Comparing crystals that contain copper by formation energy, volume per atom and density

For 8 crystals that contain copper, we calculated the formation energy, volume per atom and density with LDA, using VASP, and gathered the results in the table. Unlike the other properties, the mean atomic mass needs no calculation beyond simple arithmetic, since it comes straight from the formula.

| crystal | structure | formation energy (eV/atom) | volume per atom (Å³) | mean atomic mass (u) | density (g/cm³) |
|---|---|---|---|---|---|
| Cu2SeS | P3m1 | −0.2235 | 17.207 | 60 | 5.7 |
| Ni4Cu5Sn3 | P3m1 | −0.1101 | 12.744 | 76 | 9.9 |
| NiCu | CsCl type | 0.0794 | 10.490 | 61 | 9.7 |
| InCuTe2 | I-42d | −0.2201 | 28.769 | 108 | 6.3 |
| CuAg5Sn2 | Pm | −0.0061 | 16.910 | 105 | 10.3 |
| LaMg2Cu9 | P6_3/mmc | −0.1536 | 13.993 | 63 | 7.5 |
| AlCu | WC type | −0.1293 | 12.880 | 45 | 5.8 |
| In2CuAsS2 | I-4m2 | −0.4263 | 22.502 | 72 | 5.3 |

Here density and formation energy go hand in hand. Where the density is higher, the formation energy is usually higher too. Compare Ni4Cu5Sn3 with NiCu. Ni4Cu5Sn3 has a higher density, 9.9 g/cm³ against 9.7 g/cm³, and still its formation energy, at −0.1101 eV/atom, is lower than that of NiCu, at 0.0794 eV/atom. Of all the crystals here, NiCu has the highest formation energy (0.0794 eV/atom) and In2CuAsS2 the lowest (−0.4263 eV/atom).